Computed gap between filled and empty levels, outward shift of the neighbours and maximum shift of a host atom for point defects in crystals that contain sulfur

The table collects the calculated gap between filled and empty levels, outward shift of the neighbours and maximum shift of a host atom of 12 point defects in crystals that contain sulfur, obtained with PBEsol as implemented in the unnamed plane-wave code.

| crystal | crystal structure | defect | gap between filled and empty levels (eV) | mean outward shift of neighbours (Å) | max. shift of a host atom (Å) |
|---|---|---|---|---|---|
| Mg2SnS3 | Immm | S vacancy (site 1 of 2), cell of 29 atoms | 0.5 | 0.001 | 0.384 |
| PdSnS | Pca2_1 | S-on-Pd antisite, cell of 24 atoms | 0.1 | 0.153 | 0.227 |
| In5AgSe4S4 | P-42m | In vacancy (next to 4 S), cell of 27 atoms | 0.0 | 0.067 | 0.148 |
| ZrHfSO3 | Pmm2 | S vacancy, cell of 23 atoms | 0.7 | −0.269 | 0.272 |
| ZnCdSeS | Pmm2 | S vacancy, +0.75% biaxial strain in the (100) plane, cell of 31 atoms | 1.5 | −0.099 | 0.682 |
| GeSnSeS | R3m | Ge vacancy, cell of 27 atoms | 0.0 | 0.121 | 0.201 |
| Zn2Cd2SeS3 | R3m | S vacancy (next to 4 Cd), cell of 31 atoms | 1.1 | −0.381 | 0.519 |
| Cd6Se5S | R3 | Se vacancy (site 2 of 3), cell of 23 atoms | 1.1 | −0.317 | 0.756 |
| CdHgS2 | R3m | S vacancy (next to 1 Cd and 3 Hg), cell of 27 atoms | 1.1 | −0.345 | 0.662 |
| Ce2ZrS6 | P-3m1 | Ce vacancy, cell of 35 atoms | 0.0 | 0.106 | 0.433 |
| TaNbWSe4S2 | – | Se vacancy (site 2 of 4), sheet, cell of 26 atoms | 0.0 | 0.137 | 0.337 |
| Mg3Zn2S5 | I4/mmm | S vacancy (next to 5 Mg and 1 Zn), cell of 49 atoms | 0.1 | 0.097 | 0.153 |

The largest outward shift of the neighbours in the table is found for the S-on-Pd antisite in PdSnS (0.153 Å), and the smallest outward shift of the neighbours for the S vacancy in Zn2Cd2SeS3 (−0.381 Å). An inverse relation between gap between filled and empty levels and outward shift of the neighbours is seen: the crystals with a larger gap between filled and empty levels mostly show a smaller outward shift of the neighbours. One deviation is seen for the S-on-Pd antisite in PdSnS compared with the In vacancy in In5AgSe4S4: the gap between filled and empty levels is larger for the S-on-Pd antisite in PdSnS (0.1 eV) than for the In vacancy in In5AgSe4S4 (0.0 eV), whereas the outward shift of the neighbours of the S-on-Pd antisite in PdSnS (0.153 Å) is larger than that of the In vacancy in In5AgSe4S4 (0.067 Å).